### Linear thermal expansion coefficient at 300 K and bulk modulus of crystals of space group R-3m

VASP 6.6.1 calculations at the PBEsol level gave the linear thermal expansion coefficient at 300 K and bulk modulus of the 10 crystals of space group R-3m listed here.

```
crystal  linear thermal expansion at 300 K (×10⁻⁶/K)  bulk modulus (GPa)
ZrTa2B6                                          5.3              296.58
Hf2VB6                                           5.2              269.10
LuHf2B6                                          5.0              239.51
Y2MgB6                                           7.0              163.48
Ni3O2                                            9.0              100.94
AgBiS2                                          19.2               76.14
CdPbSe2                                         18.3               62.44
LuTlSe2                                         17.3               46.75
LiYTe2                                          21.6               36.35
NaHF2                                           29.4               34.75
```

- The bulk modulus ranges from 34.75 GPa for NaHF2 to 296.58 GPa for ZrTa2B6.
- The linear thermal expansion coefficient at 300 K tends to be smaller where the bulk modulus is higher.
- One exception: ZrTa2B6 has a higher bulk modulus than LuHf2B6 (296.58 GPa against 239.51 GPa), while its linear thermal expansion coefficient at 300 K is larger (5.3 ×10⁻⁶/K against 5.0 ×10⁻⁶/K).
- The 4 crystals that contain boron have a mean bulk modulus of 242.17 GPa, the others one of 59.56 GPa.